Below are the work function, density of states near the Fermi level and maximum atomic spin moment of 6 films that contain manganese. All values were calculated at the RPBE level with GPAW 26.7.0. The geometries used here come from an earlier relaxation with PBEsol.

| crystal | film | work function (eV) | DOS within 0.2 eV of the Fermi level (states/eV per atom) | max. spin moment of an atom (μB) |
|---|---|---|---|---|
| BaMn2P2(101) | 7 Å, P at the surface | 3.747 | 0.8 | 2.779 |
| MnFeCo2B4(010) | 8 Å, Mn at the surface | 4.397 | 0.7 | 2.830 |
| BaMn2SbP(101) | 7 Å, Sb at the surface | 4.104 | 0.7 | 2.951 |
| MnPdGe(10-10) | 10 Å, Pd at the surface | 4.303 | 0.4 | 3.564 |
| Mn3Cd2S5(001) | 12 Å, Cd at the surface | 2.802 | 0.4 | 3.893 |
| MnS(001) | 12 Å, Mn at the surface | 3.757 | 0.6 | 3.940 |

On the whole, the maximum atomic spin moment runs against the density of states near the Fermi level: where the density of states near the Fermi level is higher, the maximum atomic spin moment is usually smaller. An exception is MnS(001): its density of states near the Fermi level (0.6 states/eV per atom) is higher than that of MnPdGe(10-10) (0.4 states/eV per atom), yet its maximum atomic spin moment (3.940 μB) is larger than that of MnPdGe(10-10) (3.564 μB). BaMn2P2(101) shows the smallest maximum atomic spin moment (2.779 μB), and MnS(001) the largest (3.940 μB).